Below are densities of states near the Fermi level for 12 crystals that contain tellurium. The values come from rSCAN calculations run in GPAW 26.7.0. Geometries were taken from rev-vdW-DF2 relaxations done before these calculations. The mean atomic mass is not a calculated result. It follows from the formula.

```
crystal     structure  mean atomic mass (u)  DOS within 0.2 eV of the Fermi level (states/eV per atom)
TiMoTe2S2       P-6m2                  77.2                                                       0.51
Ti3Te2Se4       P-3m1                  79.4                                                       0.33
FeTe        NiAs type                  91.7                                                       0.86
TaMoTe2S2       P-6m2                  99.4                                                       0.67
Ga2Ge2Te5       P-3m1                 102.5                                                       0.34
ZnGe2SnTe5       P3m1                 107.5                                                       0.47
GeSnTe2          P4mm                 111.6                                                       0.38
MoSnTe4          P2/m                 120.8                                                       0.60
ReTeSe          P-6m2                 130.9                                                       0.92
Re2Te3S          P3m1                 131.2                                                       0.96
ReMoTe4         P-6m2                 132.1                                                       0.31
PdPtTe4          P2/m                 135.3                                                       0.44
```

Sorting by mean atomic mass does not bring out any clear order in density of states near the Fermi level. Of the crystals listed, 3 contain germanium. For them the density of states near the Fermi level averages 0.40 states/eV per atom. The remaining crystals average 0.62 states/eV per atom. Re2Te3S has the highest density of states near the Fermi level in the table, 0.96 states/eV per atom. ReMoTe4 has the lowest, 0.31 states/eV per atom.